### Calculated Poisson's ratio, birefringence, electronic permittivity and shear modulus of crystals of space group R3m that contain nitrogen

All values in the table were calculated with PBEsol in VASP and give the Poisson's ratio, birefringence, electronic permittivity and shear modulus of 11 crystals of space group R3m that contain nitrogen.

```
crystal	Poisson's ratio	birefringence, extraordinary less ordinary index	electronic relative permittivity	shear modulus (GPa)
CuSeCN	0.358	0.442	5.0	15
TlNO3	0.367	-0.321	3.3	5
YScN2	0.383	-0.023	6.8	33
GaAlN2	0.259	-0.002	5.2	112
CsNO3	0.327	-0.185	2.3	5
ScAl2GaN4	0.229	-0.064	7.3	158
GaBN2	0.269	0.052	5.4	134
NaCNO	0.406	0.262	2.2	5
ScAl2InN4	0.241	-0.003	7.5	139
AlGaB2N4	0.271	0.008	5.1	136
LiCSN	0.364	0.344	2.6	5
```

With almost equal electronic permittivity (5.0 vs. 5.1), CuSeCN and AlGaB2N4 still differ clearly in shear modulus (15 GPa vs. 136 GPa). Where the electronic permittivity is higher, the shear modulus is mostly higher as well.

YScN2 runs against this tendency: its electronic permittivity is higher than that of AlGaB2N4 (6.8 vs. 5.1), but its shear modulus is lower (33 GPa vs. 136 GPa). Averaged over the 4 crystals that contain aluminium, the shear modulus is 136 GPa. The remaining crystals average 29 GPa.